# Crystals of four elements compared by minimum direct gap and effective electron mass

We calculate the minimum direct gap and effective electron mass of 8 crystals of four elements. We use SCAN and run the calculations in VASP. The table below shows the results. r2SCAN provides the relaxed structures. The calculations here start from them. The mean atomic mass is not a calculated result. It follows from the formula alone.

| crystal | minimum direct gap (eV) | electron mass (mₑ) | mean atomic mass (u) |
|---|---|---|---|
| Ba3HfTi2O9 (Pmm2) | 2.9 | 0.86 | 55.3 |
| TaNb2AsO10 (Pm) | 1.1 | 0.74 | 43.0 |
| MgZn2HgTe4 (P-4m2) | 0.9 | 0.09 | 108.3 |
| CsCuMoS4 (F-43m) | 1.7 | 1.12 | 60.1 |
| SrTi2PbO6 (Amm2) | 3.0 | 0.79 | 48.7 |
| Cd7Te5SeS (Cm) | 0.8 | 0.08 | 109.7 |
| LaYMgO4 (Aem2) | 4.3 | 1.13 | 45.2 |
| HfZn4SnO8 (P2/m) | 2.2 | 0.27 | 49.1 |

As a rule, a larger minimum direct gap comes with a larger effective electron mass. The rule is a tendency, not a law. An exception is SrTi2PbO6 against CsCuMoS4: SrTi2PbO6 has the larger minimum direct gap of the two (3.0 eV against 1.7 eV), yet its effective electron mass of 0.79 mₑ is smaller than that of CsCuMoS4 (1.12 mₑ).